The table lists the volume per atom and density of 9 crystals of two elements, calculated with LDA+SOC in the unnamed code. Mean atomic masses are taken from the formulae, not from the calculations.

| crystal | structure | mean atomic mass (u) | volume per atom (Å³) | density (g/cm³) |
|---|---|---|---|---|
| LaBi | rock salt | 174 | 34.17 | 8.45 |
| NaI | rock salt | 75 | 30.70 | 4.05 |
| InTe | rock salt | 121 | 28.46 | 7.07 |
| LaSe | rock salt | 109 | 26.67 | 6.78 |
| GaAs | zinc blende | 72 | 21.97 | 5.47 |
| ZnSe | zinc blende | 72 | 21.57 | 5.56 |
| AlCd3 | P-3m1 | 91 | 19.59 | 7.72 |
| AgCl | rock salt | 72 | 19.19 | 6.20 |
| VPt | P4/mmm | 123 | 13.45 | 15.19 |

Of all the entries, VPt has the highest density, at 15.19 g/cm³. The lowest density, 4.05 g/cm³, is found for NaI. On the whole, the mean atomic mass rises with the density. ZnSe and NaI run against this: ZnSe has the higher density (5.56 g/cm³ against 4.05 g/cm³), yet its mean atomic mass is lower, 72 u against 75 u. Density equals mean atomic mass over volume per atom. NaI has the heavier atoms, but at 30.70 Å³ per atom, against 21.57 Å³ for ZnSe, they are spread out enough to make it the less dense.